## Table of density, mean nearest-neighbour distance and formation energy for crystals that contain tungsten

For 13 crystals that contain tungsten, the table gives the density, mean nearest-neighbour distance and formation energy as calculated with optB88-vdW in CP2K 2026.2. We take the mean atomic mass from the formula, not from the calculations.

```
crystal           mean atomic mass (u)  density (g/cm³)  mean nearest-neighbour distance (Å)  formation energy (eV/atom)
Zr3WTe7Se (Pm)                     119            6.537                               2.8226                      −0.740
Ta4W3 (R-3m)                       182           17.082                               2.7547                       0.301
W3MoTe6Se2 (Pm)                    131            8.217                               2.7135                      −0.146
Ta2W2Si5Ge3 (Pm)                    91            9.930                               2.6646                      −0.031
WSnTeSe3 (C2/m)                    111            6.311                               2.6430                      −0.220
Ta2W2TeSe7 (Pm)                    117            8.507                               2.5942                      −0.619
ZrW3Si5 (Cm)                        87            9.401                               2.5874                      −0.069
NbW3Se8 (Pmm2)                     106            8.085                               2.5704                      −0.613
Re2W2TeSe7 (Pm)                    118            8.942                               2.5656                      −0.249
TiNbWSi6 (P2)                       55            6.340                               2.5531                      −0.313
TiWSeS3 (P3m1)                      68            5.726                               2.4573                      −1.106
TaW3S8 (P-6m2)                      82            7.296                               2.4400                      −1.098
TiAlWC (P-3m1)                      68            8.262                               2.2854                      −0.446
```

The table places Ta4W3 at one end of the density range, with 17.082 g/cm³, and TiWSeS3 at the other, with 5.726 g/cm³. The table shows a tendency for density and formation energy to rise together. The tendency does not hold for Ta2W2TeSe7 and WSnTeSe3. With 8.507 g/cm³ against 6.311 g/cm³, Ta2W2TeSe7 has the higher density, yet its formation energy (−0.619 eV/atom) is lower than that of WSnTeSe3 (−0.220 eV/atom). For the 4 crystals that contain tantalum, the mean density is 10.704 g/cm³. For all others it is 7.536 g/cm³.